## Maximum atomic spin moment and band gap of crystals that contain gallium

Using the unnamed code at the HSE06 level, we obtain the maximum atomic spin moment and band gap for 15 crystals that contain gallium. The table below summarizes them. The mean atomic mass does not come from the calculations. It follows directly from the formula.

| crystal | mean atomic mass (u) | max. spin moment of an atom (μB) | band gap (eV) |
|---|---|---|---|
| Gd3GaO6 (R3) | 64 | 6.94 | 5.4 |
| GdGaO3 (R3c) | 55 | 6.94 | 5.6 |
| GdGa3O6 (C2/m) | 46 | 6.92 | 4.4 |
| Gd3GaO6 (Cm) | 64 | 6.92 | 4.2 |
| GdGaO3 (C2/m) | 55 | 6.91 | 4.7 |
| GdGa3O6 (R3) | 46 | 6.91 | 4.5 |
| Mn2GaAgTe4 (I-42m) | 100 | 4.66 | 1.2 |
| Ba2GaFe3O8 (P3) | 46 | 3.96 | 3.1 |
| MnGaRu2 (Heusler) | 82 | 3.70 | 0.0 |
| GaFe2Pt (F-43m) | 94 | 3.25 | 0.0 |
| GaFeCo2 (Heusler) | 61 | 3.22 | 0.0 |
| BaCaGaRuO6 (F-43m) | 44 | 1.79 | 2.1 |
| GaNi9Ge2 (P-3m1) | 62 | 0.65 | 0.0 |
| Ga2Ni9Ge (P-3m1) | 62 | 0.57 | 0.0 |
| GaNi3 (Cu3Au type) | 61 | 0.52 | 0.0 |

- A larger maximum atomic spin moment tends to go with a larger band gap in this table.
- MnGaRu2 and BaCaGaRuO6 depart from the trend. With a maximum atomic spin moment of 3.70 μB, MnGaRu2 exceeds BaCaGaRuO6 (1.79 μB), yet the band gap of MnGaRu2, 0.0 eV, is smaller than that of BaCaGaRuO6, 2.1 eV.
- If we separate the 3 crystals that contain nickel from the rest, their mean maximum atomic spin moment is 0.58 μB, against 5.18 μB for the remainder.